### Crystals of four elements: minimum direct gaps

Using LDA in GPAW 26.7.0, I worked out the minimum direct gaps for 15 crystals of four elements, and these calculated values make up the table below. Prior to the calculations reported here, each structure was relaxed with r2SCAN. It should be said that the mean atomic mass is taken from the formula and is not an output of the calculations.

```
crystal,mean atomic mass (u),minimum direct gap (eV)
YScB4N6 (Cm),22,2.15
K2SrC2O6 (R-3m),26,3.67
MgVAsO6 (Cm),27,2.14
SrGeH2O4 (I-42d),28,4.26
Si2GeSnO8 (P3),31,3.39
ScAl2InN4 (P2/m),34,1.82
MgSn3C4N8 (R-3m),34,1.98
CdSi2SnO6 (C2/c),38,3.04
Hf2TiGeO8 (Cm),50,3.04
AlGaAsP (P3m1),51,1.13
CaAlSbS (R3m),55,1.39
Hf4ZnCdO10 (Amm2),66,3.54
Cd4P6ICl (C2),66,1.50
ScInBi2O6 (R3),67,3.16
ScTaPb2O6 (Amm2),74,2.79
```

The minimum direct gap is largest for SrGeH2O4, at 4.26 eV, and smallest for AlGaAsP, at 1.13 eV. The minimum direct gap and the mean atomic mass do not appear to be related in any obvious way here. For the 9 crystals that contain oxygen, the average minimum direct gap comes to 3.23 eV, against 1.66 eV for the remaining crystals.

It should be remembered that these calculations cannot tell us whether every one of these crystals can be made. Some are known only on paper.